Below are mean nearest-neighbour distance and surface energy of 8 films with (100) faces that contain nitrogen, all computed with PET-OMat-S using UPET.

| crystal | crystal structure | film | mean nearest-neighbour distance (Å) | surface energy (J/m²) |
|---|---|---|---|---|
| HfTi5N6(100) | C2/m | 19.4 Å | 2.104 | 1.39 |
| MgGeN2(100) | Pna2_1 | 11.1 Å | 1.881 | 1.59 |
| Ti4CN(100) | I-4m2 | 8.3 Å | 2.056 | 1.78 |
| MgSiN2(100) | Pna2_1 | 10.6 Å | 1.789 | 1.86 |
| ZrTiN2(100) | Pmmn | 7.7 Å | 2.069 | 2.10 |
| TaNbN2(100) | Amm2 | 4.4 Å | 2.106 | 2.64 |
| Sc4AlN5(100) | C2/m | 18.2 Å | 2.123 | 3.04 |
| P3N5(100) | Imm2 | 6.5 Å | 1.647 | 3.13 |

Of all entries, P3N5(100) has the highest surface energy, at 3.13 J/m², and HfTi5N6(100) the lowest, at 1.39 J/m². Across these crystals, the surface energy says little about the mean nearest-neighbour distance. Averaged over the 3 crystals that contain titanium, the surface energy is 1.76 J/m². For the rest it is 2.45 J/m².